Calculated formation energy and lattice parameter a of crystals of space group I-42m that contain phosphorus

The table below gives the formation energy and lattice parameter a of 6 crystals of space group I-42m that contain phosphorus. All values come from SevenNet-l3i5 calculations carried out in SevenNet.

| crystal | formation energy (eV/atom) | a (Å) |
|---|---|---|
| Th4As3PTe4 | −1.18 | 6.0689 |
| Th4AsP3Te4 | −1.19 | 6.0280 |
| AlIn3P4 | −0.34 | 5.8529 |
| AlGa3P4 | −0.48 | 5.5032 |
| Li4VMnCo2P4 | −0.67 | 5.2510 |
| Mn6Ga2Fe6AsP | −0.15 | 5.1884 |

- For the lattice parameter a, Th4As3PTe4 marks the upper end of the table at 6.0689 Å, and Mn6Ga2Fe6AsP marks the lower end at 5.1884 Å.
- On the whole, the lattice parameter a falls as the formation energy rises, although the trend admits exceptions.
- Compare AlIn3P4 with Li4VMnCo2P4. The formation energy of AlIn3P4 is higher (−0.34 eV/atom against −0.67 eV/atom), while its lattice parameter a is larger (5.8529 Å against 5.2510 Å).